Mean nearest-neighbour distance and density for a set of crystals of space group P-4m2

This table gives calculated values of the mean nearest-neighbour distance and density for 17 crystals of space group P-4m2. The calculations used PBEsol as implemented in GPAW 26.7.0. The mean atomic mass follows from the formula alone and does not come from the calculations.

```
crystal     mean nearest-neighbour distance (Å)  mean atomic mass (u)  density (g/cm³)
ReW7                                       2.58                   184            19.38
W7Mo                                       2.59                   173            18.06
HfAlTlBi2                                  2.98                   166             8.90
GaAu2Sn2Sb                                 2.82                   137             9.63
Mg2Ag2BiSb                                 2.82                    99             7.05
In2SbP                                     2.64                    96             5.38
SnPbC2                                     2.21                    87             8.56
VCoNi3Pd3                                  2.56                    76            10.16
TaSi3Ge4                                   2.42                    69             5.17
BeHgS2                                     2.24                    68             5.92
Li3MgIn4                                   3.00                    63             5.07
ZrSnC2                                     2.18                    58             6.04
Zn2SeO                                     2.13                    56             5.72
ZrPCl                                      2.61                    53             4.21
ZrSnO4                                     2.04                    46             6.72
NbInO4                                     2.01                    45             6.78
CaZnO2                                     2.06                    34             4.41
```

- There is a tendency for a higher mean atomic mass to go with a larger mean nearest-neighbour distance.
- The trend does not hold everywhere. Compared with Li3MgIn4, ReW7 has a higher mean atomic mass (184 u against 63 u), but its mean nearest-neighbour distance is smaller (2.58 Å against 3.00 Å).
- Among these crystals, the mean nearest-neighbour distance is largest for Li3MgIn4 and smallest for NbInO4, at 3.00 Å and 2.01 Å respectively.